**Computed density of states near the Fermi level, maximum atomic spin moment, Fermi velocity and formation energy, crystals that contain iron**

Below are density of states near the Fermi level, maximum atomic spin moment, Fermi velocity and formation energy for 9 crystals that contain iron. All values come from LDA calculations run in CP2K.

| crystal | DOS within 0.2 eV of the Fermi level (states/eV per atom) | max. spin moment of an atom (μB) | mean Fermi velocity (×10⁵ m/s) | formation energy (eV/atom) |
|---|---|---|---|---|
| FeNiSb (half-Heusler) | 1.79 | 3.038 | 1.8 | 0.12 |
| Fe2TeSe (P4mm) | 0.76 | 2.139 | 2.8 | -0.09 |
| Fe2Ni (I4/mmm) | 0.74 | 2.441 | 3.8 | 0.00 |
| FeSb (NiAs type) | 0.97 | 1.478 | 3.0 | 0.06 |
| MnFeTe2 (P-4m2) | 0.49 | 2.474 | 4.1 | 0.02 |
| FeNi (CsCl type) | 1.55 | 2.823 | 2.7 | 0.13 |
| FeTe (P4/nmm) | 0.63 | 2.331 | 3.4 | 0.03 |
| FeTe2 (CdI2 type) | 1.14 | 1.427 | 2.4 | -0.02 |
| FeAs (NiAs type) | 0.89 | 1.046 | 3.2 | -0.17 |

A higher formation energy tends to come with a larger maximum atomic spin moment. FeSb and Fe2Ni go against this. FeSb has the higher formation energy (0.06 eV/atom against 0.00 eV/atom), yet its maximum atomic spin moment, 1.478 μB, is smaller than that of Fe2Ni, 2.441 μB. A mean formation energy of 0.08 eV/atom holds for the 3 crystals that contain nickel. The rest average -0.03 eV/atom. The formation energy ranges from -0.17 eV/atom for FeAs to 0.13 eV/atom for FeNi.